The table lists the surface energy, ionisation energy, minimum direct gap and electron affinity of 10 films with (11-20) faces, calculated with PBEsol in Quantum ESPRESSO 7.5.

| crystal | crystal structure | film | surface energy (J/m²) | ionisation energy (eV) | minimum direct gap (eV) | electron affinity (eV) |
|---|---|---|---|---|---|---|
| AlGa2In2As5(11-20) | R3m | 8.3 Å | 0.6 | 5.03 | 1.1 | 4.018 |
| Zn3SeS2(11-20) | R3m | 5.8 Å | 0.5 | 6.04 | 2.5 | 3.526 |
| Mg2Zn2CdS5(11-20) | R3m | 5.9 Å | 0.5 | 6.05 | 2.6 | 3.493 |
| Al2GaP2N(11-20) | P3m1 | 5.5 Å | 0.8 | 5.38 | 0.7 | 4.753 |
| Al4AsP3(11-20) | R3m | 3.9 Å | 0.8 | 5.94 | 2.2 | 3.843 |
| CdHg2S3(11-20) | P3m1 | 4.2 Å | 0.2 | 5.63 | 1.4 | 4.209 |
| Ga2In2SbAs3(11-20) | R3m | 10.6 Å | 0.5 | 4.80 | 0.6 | 4.162 |
| AlInTeC(11-20) | R3m | 5.8 Å | 0.9 | 4.72 | 0.4 | 4.364 |
| Y3AlN4(11-20) | R-3m | 6.7 Å | 1.9 | 3.05 | 1.1 | 1.933 |
| BeO(11-20) | wurtzite | 6.7 Å | 1.6 | 7.24 | 5.8 | 1.397 |

BeO(11-20) has the highest ionisation energy in the table, at 7.24 eV, and Y3AlN4(11-20) the lowest, at 3.05 eV. Ordered by minimum direct gap, the crystals fall roughly into the same order of ionisation energy.

Compared with Ga2In2SbAs3(11-20), Y3AlN4(11-20) has a larger minimum direct gap (1.1 eV against 0.6 eV) but a lower ionisation energy (3.05 eV against 4.80 eV), contrary to the trend. A mean ionisation energy of 4.82 eV is found for the 5 crystals that contain aluminium, compared with 5.95 eV for all others.